### Effective electron mass and band gap for crystals that contain oxygen

For 12 crystals that contain oxygen, the effective electron mass and band gap were calculated in SIESTA 5.4.2 at the BLYP level and are listed in the table. Before these calculations, all structures had been relaxed with PBEsol. The mean atomic mass is not a calculated result. It follows from the formula.

| crystal | structure | electron mass (mₑ) | mean atomic mass (u) | band gap (eV) |
|---|---|---|---|---|
| GeSn3O8 | Pmmm | 0.2 | 46 | 0.525 |
| KLaSn2O6 | P4/mmm | 0.2 | 51 | 1.304 |
| NaPb2BiO6 | P4mm | 0.3 | 74 | 0.345 |
| K2TaNbO6 | Pm | 0.5 | 45 | 1.864 |
| Hf3GeO8 | Pmm2 | 0.5 | 61 | 2.054 |
| SrNb2Pb3O9 | P-3m1 | 0.5 | 69 | 2.623 |
| Rb2TaNbO6 | Pm | 0.6 | 54 | 2.018 |
| BaCaTi2O6 | Fm-3m | 0.6 | 37 | 1.885 |
| BaZrAl2O6 | P4/mmm | 0.6 | 38 | 1.758 |
| KLaHf2O6 | Amm2 | 0.7 | 63 | 3.551 |
| KLaZr2O6 | Amm2 | 0.7 | 46 | 3.230 |
| La2ScAlO6 | I4/m | 0.7 | 45 | 3.673 |

The band gap and the effective electron mass tend to rise together: where the band gap is larger, the effective electron mass is usually larger. An exception appears with Hf3GeO8, whose band gap of 2.054 eV exceeds that of BaZrAl2O6 (1.758 eV). Its effective electron mass, 0.5 mₑ, is nevertheless smaller than that of BaZrAl2O6, 0.6 mₑ.

With BLYP, calculated band gaps usually come out smaller than in measurements. Some of these crystals exist only on paper, and calculations of this kind cannot tell whether they can be made.